Using VASP 6.6.1 at the LDA level, we have calculated the density, band gap and lattice parameter a of 8 crystals of space group Pmn2_1 that contain oxygen. The results are collected in the table below. The mean atomic mass is not a calculated quantity but follows directly from the chemical formula.

```
crystal  density (g/cm³)  mean atomic mass (u)  band gap (eV)  a (Å)
GePbO4               8.3                  57.3            0.2  3.123
SiPbO4               7.9                  49.9            0.4  3.007
TaVO4                7.7                  49.3            0.0  2.957
HfWO5                7.6                  63.2            0.7  3.812
ZrWO5                6.0                  50.7            0.9  3.818
TiWO5                5.8                  44.5            0.4  3.772
FeHO2                5.6                  22.2            0.0  2.750
NbVO4                5.5                  34.6            0.0  2.912
```

On the whole, the data show a positive tendency, with a larger lattice parameter a mostly found alongside a larger band gap. SiPbO4 and GePbO4 run counter to this tendency. The band gap of SiPbO4 (0.4 eV) exceeds that of GePbO4 (0.2 eV), whereas the lattice parameter a of SiPbO4 (3.007 Å) is smaller than that of GePbO4 (3.123 Å). No steady trend in the band gap is found for TiWO5 0.4 eV, ZrWO5 0.9 eV, HfWO5 0.7 eV, whose members differ by one element from the same group. The 3 crystals that contain tungsten have a mean band gap of 0.7 eV, compared with 0.1 eV for the remainder.